## Calculated maximum zone-centre phonon frequency without LO shift, longitudinal speed of sound and bulk modulus for crystals that contain mercury

The table lists maximum zone-centre phonon frequency without LO shift, longitudinal speed of sound and bulk modulus for 18 crystals that contain mercury. All values were calculated with PET-OMat-S+D3(BJ) in UPET.

\begin{tabular}{lrrrr}
\hline
crystal & structure & max. phonon at Γ, no LO shift (cm⁻¹) & longitudinal speed of sound (km/s) & bulk modulus (GPa) \\
\hline
Zn2HgS3 & R3m & 338.18 & 4.3 & 68.1 \\
Zn3HgSeS3 & Pm & 314.81 & 4.2 & 65.6 \\
Mg3HgSe4 & P-43m & 301.42 & 3.8 & 49.5 \\
Zn3HgSeS3 & R3m & 301.32 & 4.3 & 66.8 \\
Mn3HgSeS3 & Pm & 291.05 & 4.0 & 57.0 \\
Cd5HgSeS5 & Cm & 289.60 & 3.8 & 56.6 \\
Hg6TeS5 & P31m & 271.91 & 3.0 & 51.5 \\
Hg2SeS & P3m1 & 265.25 & 3.0 & 51.3 \\
Cd3Hg3Te4S2 & Pm & 260.79 & 3.0 & 43.0 \\
Hg2SeS & Pmc2\_1 & 254.49 & 3.0 & 50.6 \\
Cu2HgGeTe4 & I-42m & 227.07 & 3.4 & 52.4 \\
ZnCdHgSe3 & P3m1 & 221.74 & 3.4 & 51.4 \\
Zn3HgTe4 & P3m1 & 193.16 & 3.3 & 45.2 \\
Cd5HgTe3Se3 & Cm & 179.51 & 3.1 & 42.4 \\
ZnHg4Te5 & Imm2 & 173.93 & 2.8 & 40.2 \\
Hg4Te3Se & P-43m & 148.18 & 2.7 & 39.6 \\
CsHgSb & P6\_3/mmc & 125.43 & 2.5 & 21.1 \\
HgTe & zinc blende & 112.69 & 2.8 & 41.1 \\
\hline
\end{tabular}

Bulk modulus and longitudinal speed of sound go together, as a rule. A higher bulk modulus mostly comes with a higher longitudinal speed of sound. One exception is Hg6TeS5. Its bulk modulus is higher than that of Mg3HgSe4, 51.5 GPa against 49.5 GPa. Yet its longitudinal speed of sound is lower, 3.0 km/s against 3.8 km/s.